Point defects in crystals that contain tellurium, calculated distance to the site's neighbours, maximum gap near the Fermi level and change in volume per atom

The following table contains calculated values of the distance to the site's neighbours, maximum gap near the Fermi level and change in volume per atom for 18 point defects in crystals that contain tellurium. The calculations were carried out in VASP with HSE06.

```json
[
  {"crystal": "MgTe", "crystal structure": "wurtzite", "defect": "6.25% Be", "mean distance to neighbours (Å)": 2.498, "max. gap near the Fermi level (eV)": 3.300, "change in volume (%)": -2.46},
  {"crystal": "Mg2AlAgTe4", "crystal structure": "I-42m", "defect": "S-doped, cell of 40 atoms", "mean distance to neighbours (Å)": 2.494, "max. gap near the Fermi level (eV)": 2.651, "change in volume (%)": -1.89},
  {"crystal": "BeTe", "crystal structure": "zinc blende", "defect": "6.25% S", "mean distance to neighbours (Å)": 2.178, "max. gap near the Fermi level (eV)": 2.619, "change in volume (%)": -2.42},
  {"crystal": "ZnTe", "crystal structure": "zinc blende", "defect": "6.25% Cl", "mean distance to neighbours (Å)": 2.683, "max. gap near the Fermi level (eV)": 1.878, "change in volume (%)": 0.36},
  {"crystal": "Ga2Te5", "crystal structure": "I4/m", "defect": "12.5% Zn", "mean distance to neighbours (Å)": 2.677, "max. gap near the Fermi level (eV)": 1.491, "change in volume (%)": -1.62},
  {"crystal": "BaTe", "crystal structure": "CsCl type", "defect": "Br-doped, cell of 32 atoms", "mean distance to neighbours (Å)": 3.709, "max. gap near the Fermi level (eV)": 1.464, "change in volume (%)": -0.89},
  {"crystal": "PbTe", "crystal structure": "rock salt", "defect": "Ni-doped, cell of 32 atoms", "mean distance to neighbours (Å)": 3.023, "max. gap near the Fermi level (eV)": 1.355, "change in volume (%)": -1.20},
  {"crystal": "VAg3Te4", "crystal structure": "P-43m", "defect": "Na-doped, cell of 32 atoms", "mean distance to neighbours (Å)": 2.960, "max. gap near the Fermi level (eV)": 1.305, "change in volume (%)": 3.62},
  {"crystal": "GaCuTe2", "crystal structure": "I-42d", "defect": "Zn-doped, cell of 40 atoms", "mean distance to neighbours (Å)": 2.666, "max. gap near the Fermi level (eV)": 1.174, "change in volume (%)": 1.55},
  {"crystal": "MgHgTe2", "crystal structure": "I-42d", "defect": "25% Ag", "mean distance to neighbours (Å)": 2.771, "max. gap near the Fermi level (eV)": 1.168, "change in volume (%)": -0.88},
  {"crystal": "Ga2CuAgTe2Se2", "crystal structure": "C2", "defect": "10% Zn", "mean distance to neighbours (Å)": 2.548, "max. gap near the Fermi level (eV)": 1.099, "change in volume (%)": -0.56},
  {"crystal": "Ag2HgSiTe2Se2", "crystal structure": "C2", "defect": "Cu-doped, cell of 32 atoms", "mean distance to neighbours (Å)": 2.592, "max. gap near the Fermi level (eV)": 0.847, "change in volume (%)": -2.15},
  {"crystal": "Cu2HgSiTe4", "crystal structure": "I-42m", "defect": "Au-doped, cell of 40 atoms", "mean distance to neighbours (Å)": 2.734, "max. gap near the Fermi level (eV)": 0.787, "change in volume (%)": -0.89},
  {"crystal": "MgCu2GeTe4", "crystal structure": "I-42m", "defect": "25% As", "mean distance to neighbours (Å)": 2.436, "max. gap near the Fermi level (eV)": 0.711, "change in volume (%)": -6.43},
  {"crystal": "Bi2TeO2", "crystal structure": "I4/mmm", "defect": "25% Sb", "mean distance to neighbours (Å)": 2.130, "max. gap near the Fermi level (eV)": 0.487, "change in volume (%)": -0.56},
  {"crystal": "CuAgHgGeTe4", "crystal structure": "I-4", "defect": "Na-doped, cell of 40 atoms", "mean distance to neighbours (Å)": 3.007, "max. gap near the Fermi level (eV)": 0.465, "change in volume (%)": 1.44},
  {"crystal": "Te", "crystal structure": "P3_121", "defect": "5.56% Be", "mean distance to neighbours (Å)": 2.437, "max. gap near the Fermi level (eV)": 0.380, "change in volume (%)": -8.21},
  {"crystal": "InCuTe2", "crystal structure": "I-42d", "defect": "12.5% Bi", "mean distance to neighbours (Å)": 2.769, "max. gap near the Fermi level (eV)": 0.349, "change in volume (%)": 0.65}
]
```

No consistent connection is found between the change in volume per atom and the maximum gap near the Fermi level of the crystals listed. The maximum gap near the Fermi level ranges from 0.349 eV for InCuTe2 with 12.5% Bi to 3.300 eV for MgTe with 6.25% Be. For the 4 crystals that contain magnesium, the mean maximum gap near the Fermi level is 1.957 eV. For the remaining crystals it is 1.121 eV.